## Computed net spin moment per atom and volume per atom across a set of crystals that contain nitrogen

For each of 12 crystals that contain nitrogen, the following table gives the net spin moment per atom and volume per atom as calculated with PBEsol in VASP.

\begin{tabular}{lrr}
\hline
crystal & net moment per atom (μB) & volume per atom (Å³) \\
\hline
Ti4CrN5 (I4/m) & 0.15 & 9.12 \\
HfCr2N3 (I4/mmm) & 0.88 & 9.75 \\
CrMoCN (P3m1) & 0.18 & 9.05 \\
Co3InN (Pm-3m) & 0.52 & 10.90 \\
MnAl3N (P4/mmm) & 0.53 & 12.67 \\
ZrTi2CrN4 (P2/m) & 0.17 & 9.75 \\
CrWN2 (P-62m) & 0.35 & 9.16 \\
HfTi2N3 (R32) & 0.00 & 10.31 \\
Mg2VBiN4 (I-4m2) & 0.12 & 11.09 \\
Co3N (P6\_322) & 0.61 & 9.22 \\
Cr2WMoN4 (Pmm2) & 0.20 & 9.06 \\
GaCo2NiN (P4/mmm) & 0.30 & 10.19 \\
\hline
\end{tabular}

With 0.88 μB, HfCr2N3 shows the largest net spin moment per atom in the table, while the smallest net spin moment per atom, 0.00 μB, belongs to HfTi2N3. Here the net spin moment per atom and the volume per atom appear to be largely unrelated. Splitting the table into the 3 crystals that contain titanium and the rest gives mean values of net spin moment per atom of 0.11 μB and 0.41 μB, respectively.